Table of band gaps for crystals of space group I4_1/a

Here are the band gaps of 8 crystals of space group I4_1/a, as obtained from LDA calculations with FLEUR. The crystal structures were relaxed with r2SCAN beforehand, and these calculations use those geometries. The calculations do not produce the mean atomic mass. It is taken from the formula. LDA band gaps are usually smaller than measured values.

| crystal | band gap (eV) | mean atomic mass (u) |
|---|---|---|
| CaWO4 | 4.00 | 47.99 |
| CaWSe4 | 0.39 | 89.97 |
| AuSn4 | 0.00 | 134.36 |
| AuSb4 | 0.00 | 136.80 |
| BaWSe4 | 0.90 | 106.18 |
| BaWS4 | 1.41 | 74.90 |
| HfSnO4 | 3.06 | 60.20 |
| BaWO4 | 4.70 | 64.19 |

The series BaWO4 4.70 eV, BaWS4 1.41 eV, BaWSe4 0.90 eV changes one element down a group, and the band gap decreases at every step. There is a tendency for the band gap to be smaller where the mean atomic mass is higher. The trend breaks for BaWSe4 and CaWSe4. Although BaWSe4 has the higher mean atomic mass of the two (106.18 u and 89.97 u), its band gap is larger, at 0.90 eV against 0.39 eV. Of these crystals, 3 contain oxygen. Their mean band gap is 3.92 eV, while the others have a mean of 0.54 eV.